Computed values for crystals that contain oxygen: band gaps

Below, the band gaps of 12 crystals that contain oxygen are shown. These values were obtained from revTPSS calculations in VASP. For the structures, an earlier relaxation with r2SCAN was used. The column of mean atomic mass comes from the formula, not from the calculations.

<table>
<tr><th>crystal</th><th>band gap (eV)</th><th>mean atomic mass (u)</th></tr>
<tr><td>Mg3SiO (Imma)</td><td>0.00</td><td>23.4</td></tr>
<tr><td>TiRuW2O8 (Cm)</td><td>0.00</td><td>53.7</td></tr>
<tr><td>Li2SiO3 (Cmc2_1)</td><td>5.44</td><td>15.0</td></tr>
<tr><td>ZrHf2TiO8 (C222)</td><td>3.14</td><td>52.0</td></tr>
<tr><td>TiGeO4 (Pmc2_1)</td><td>2.86</td><td>30.7</td></tr>
<tr><td>KLaHf2O6 (P4/mmm)</td><td>3.56</td><td>63.1</td></tr>
<tr><td>LuPb2SbO6 (P4/mmm)</td><td>0.84</td><td>80.7</td></tr>
<tr><td>K2ZrMoO6 (P4/mmm)</td><td>0.00</td><td>36.1</td></tr>
<tr><td>Ba2ZnCuO4 (P4/mmm)</td><td>0.00</td><td>58.4</td></tr>
<tr><td>MgZn3O4 (Cmmm)</td><td>1.29</td><td>35.6</td></tr>
<tr><td>Nb2VSbO10 (Pm)</td><td>0.71</td><td>37.0</td></tr>
<tr><td>IrW2MoO8 (Cmm2)</td><td>0.00</td><td>65.3</td></tr>
</table>

Between mean atomic mass and band gap, no clear connection appears in this table.